### Crystals of space group Fm-3m: mean nearest-neighbour distance, Fermi velocity and Drude plasma energy

This table contains calculated values of the mean nearest-neighbour distance, Fermi velocity and Drude plasma energy for 19 crystals of space group Fm-3m. The calculations were made with r2SCAN in the unnamed plane-wave code.

```
crystal	mean nearest-neighbour distance (Å)	mean Fermi velocity (×10⁵ m/s)	Drude plasma energy (eV)
LaMg3	3.248	6.137	4.145
TiCu3	2.539	3.507	4.401
SrMg3	3.327	5.752	4.448
HfZn3	2.732	6.178	4.649
YMg3	3.167	6.820	4.697
Nb3Ru	2.785	5.349	5.894
Li3Au	2.709	7.820	6.057
Cu3Pt	2.537	7.969	6.629
TaMo3	2.756	7.221	7.434
TiMo3	2.724	5.700	7.435
VMo3	2.690	6.643	7.526
NbMo3	2.757	7.091	7.773
V3W	2.622	4.451	7.857
Cu3Sn	2.634	12.907	7.869
Ta3W	2.826	6.442	8.371
Nb3W	2.824	6.072	8.604
Nb3Mo	2.820	5.895	8.623
TaNb3	2.861	5.448	8.948
AlCu3	2.504	12.237	9.278
```

Sorting by the Drude plasma energy does not bring the Fermi velocity into any recognisable order. Along V3W 7.857 eV, Nb3W 8.604 eV, Ta3W 8.371 eV, where only one element changes down a group, the Drude plasma energy shows no steady trend.